Table of density of states near the Fermi level, degree of spin polarisation near the Fermi level and net spin moment per atom for crystals of space group I4/mmm that contain cobalt

The following table gives calculated values for 15 crystals of space group I4/mmm that contain cobalt: the density of states near the Fermi level, degree of spin polarisation near the Fermi level and net spin moment per atom, obtained with PBEsol in FLEUR. Unlike the other columns, the mean atomic mass comes from the formula alone and was not calculated.

```
crystal	DOS within 0.2 eV of the Fermi level (states/eV per atom)	degree of spin polarisation (%)	mean atomic mass (u)	net moment per atom (μB)
HfCo2Pt2	0.85	47.69	137.30	0.637
CoAgSn	1.00	43.65	95.17	0.155
Fe2CoPt	1.04	35.58	91.43	1.771
SmCo2Ge2	2.07	74.84	82.70	1.166
TlCo2S2	0.68	20.47	77.27	0.312
FeCo2Pd	0.96	68.77	70.03	1.602
Co4Pd	1.08	69.71	68.43	1.404
LaCo2P2	0.74	36.70	63.74	0.165
Co2Cu	1.34	79.33	60.47	1.154
CoNi3	1.29	74.64	58.75	0.892
Fe4CoNi3	0.89	27.59	57.30	1.642
VCo3	1.12	26.84	56.94	0.504
Fe4Co	0.75	25.43	56.46	2.260
Ti3Co2Cu2	0.81	32.25	55.51	0.108
Fe4Co4N	1.01	52.97	52.57	1.737
```

No crystal in the table has a degree of spin polarisation near the Fermi level above that of Co2Cu, which is 79.33 %, and none has one below that of TlCo2S2, which is 20.47 %. On the whole, the degree of spin polarisation near the Fermi level and the density of states near the Fermi level rise together: where the degree of spin polarisation near the Fermi level is higher, the density of states near the Fermi level is mostly higher too. The trend does not hold for HfCo2Pt2 and VCo3. Although HfCo2Pt2 has the higher degree of spin polarisation near the Fermi level, 47.69 % compared with 26.84 %, its density of states near the Fermi level of 0.85 states/eV per atom is lower than that of VCo3, 1.12 states/eV per atom. SmCo2Ge2 and CoNi3 have nearly the same degree of spin polarisation near the Fermi level (74.84 % and 74.64 %), but clearly different values of density of states near the Fermi level: 2.07 states/eV per atom and 1.29 states/eV per atom.